Listed below are 12 crystals that contain chlorine with their band gaps, as obtained from LDA calculations in FLEUR. These calculations were performed on structures that had already been relaxed at the PBEsol level. No calculation is required for the mean atomic mass, which is fixed by the formula.

| crystal | structure | band gap (eV) | mean atomic mass (u) |
|---|---|---|---|
| SrClF | P4/nmm | 5.6 | 47 |
| Ba2NCl | R-3m | 0.9 | 81 |
| LaSCl | P4/nmm | 0.9 | 69 |
| NaAgCl2 | P3m1 | 1.7 | 50 |
| Cs4NaLiGa2Cl12 | R3m | 3.0 | 56 |
| Li2HCl | R-3m | 3.8 | 13 |
| Cs2LiGaCl6 | R-3m | 2.9 | 56 |
| BaClF | P4/nmm | 5.1 | 64 |
| Mg2BiCl | R3m | 0.0 | 73 |
| CaClF | P4/nmm | 5.4 | 32 |
| Sr2NCl | R-3m | 1.7 | 56 |
| AgCl | CsCl type | 0.3 | 72 |

- The largest band gap in the table is found for SrClF (5.6 eV), the smallest for Mg2BiCl (0.0 eV).
- For most crystals in the table, a higher mean atomic mass is accompanied by a smaller band gap.
- One deviation is found for BaClF and NaAgCl2. The mean atomic mass is 64 u for BaClF and 50 u for NaAgCl2, while the band gap is 5.1 eV and 1.7 eV, so the band gap of BaClF is larger despite its higher mean atomic mass.
- For the series CaClF 5.4 eV, SrClF 5.6 eV, BaClF 5.1 eV, where only one element changes down its group, the band gap is not found to vary monotonically.